Calculated defect formation energy, maximum shift of a host atom and maximum gap near the Fermi level of point defects in crystals that contain silicon

The table below holds 8 point defects in crystals that contain silicon. Its columns give the defect formation energy, maximum shift of a host atom and maximum gap near the Fermi level. The values come from calculations with PBEsol in SIESTA.

| crystal | crystal structure | defect | defect formation energy (eV) | max. shift of a host atom (Å) | max. gap near the Fermi level (eV) |
|---|---|---|---|---|---|
| SiC | P6_3mc | Si vacancy (site 2 of 2), cell of 31 atoms | 7.3 | 0.30 | 0.71 |
| SiSn3O8 | R-3 | H interstitial, cell of 25 atoms | 0.2 | 0.22 | 0.76 |
| SnSiO4 | Cmmm | O vacancy (3-fold site), +0.8% biaxial strain in the (001) plane, cell of 23 atoms | 3.7 | 0.26 | 2.01 |
| Hf2SiSnO8 | I-4m2 | Sn-on-Hf antisite (8-fold site), cell of 24 atoms | 6.9 | 0.07 | 2.37 |
| ZrSiO4 | F-43m | O vacancy, cell of 23 atoms | 5.9 | 0.34 | 3.33 |
| ZrHfSi2O8 | I-4m2 | O interstitial, cell of 37 atoms | 2.0 | 0.73 | 3.61 |
| Sc2Si2O7 | C2/m | Sc vacancy, cell of 32 atoms | 14.7 | 0.71 | 4.41 |
| SiO2 | C2/c | O vacancy (site 5 of 5), cell of 23 atoms | 5.2 | 0.45 | 5.49 |

- The maximum shift of a host atom and the maximum gap near the Fermi level tend to go together. A larger maximum shift of a host atom mostly comes with a larger maximum gap near the Fermi level.
- The Si vacancy in SiC and the Sn-on-Hf antisite in Hf2SiSnO8 do not fit the tendency. The Si vacancy in SiC has a larger maximum shift of a host atom (0.30 Å, against 0.07 Å for the Sn-on-Hf antisite in Hf2SiSnO8). Its maximum gap near the Fermi level is smaller all the same (0.71 eV, against 2.37 eV).
- Likewise, compare the O interstitial in ZrHfSi2O8 with the O vacancy in SiO2. The maximum shift of a host atom of the O interstitial in ZrHfSi2O8 is 0.73 Å, and that of the O vacancy in SiO2 is 0.45 Å. The larger maximum shift of a host atom belongs to the O interstitial in ZrHfSi2O8. The maximum gap near the Fermi level of the O interstitial in ZrHfSi2O8 is nevertheless smaller, with 3.61 eV against 5.49 eV.
- The maximum shift of a host atom is largest for the O interstitial in ZrHfSi2O8 (0.73 Å). It is smallest for the Sn-on-Hf antisite in Hf2SiSnO8 (0.07 Å).
- The mean maximum shift of a host atom is 0.18 Å for the 3 crystals that contain tin. It is 0.51 Å for the others.

Two conventions apply. The defects are neutral. Their energies refer to exchange of atoms with the pure elements.